## Crystals of space group I4mm: volume per atom and formation energy

I computed volume per atom and formation energy for 8 crystals of space group I4mm with PBEsol, using VASP 6.6.1. The results are in the table. The mean atomic mass is not computed. I derived it from the formula.

| crystal | volume per atom (Å³) | mean atomic mass (u) | formation energy (eV/atom) |
|---|---|---|---|
| Zr4Ti4ZnAg3 | 18.30 | 79 | -0.0828 |
| Hg4PbSe2S3 | 22.60 | 126 | -0.1283 |
| Al3CuPt | 14.21 | 68 | -0.4245 |
| CeGaNi2As | 16.05 | 80 | -0.7137 |
| Ca3MnReSe7 | 23.93 | 76 | -0.8192 |
| BaHfCuO4 | 13.15 | 63 | -2.3788 |
| SrHfCuO4 | 12.14 | 56 | -2.4806 |
| CaHfCuO4 | 11.33 | 49 | -2.5347 |

Where the mean atomic mass is higher, the formation energy is mostly higher as well. One exception: Hg4PbSe2S3 has a higher mean atomic mass than Zr4Ti4ZnAg3, 126 u against 79 u, but its formation energy is lower, -0.1283 eV/atom against -0.0828 eV/atom. The formation energy increases steadily along CaHfCuO4 -2.5347 eV/atom, SrHfCuO4 -2.4806 eV/atom, BaHfCuO4 -2.3788 eV/atom, where only one element changes, down its group. Averaged over the 3 crystals that contain hafnium, the formation energy is -2.4647 eV/atom. For the others it is -0.4337 eV/atom. The formation energy is highest for Zr4Ti4ZnAg3, with -0.0828 eV/atom, and lowest for CaHfCuO4, with -2.5347 eV/atom.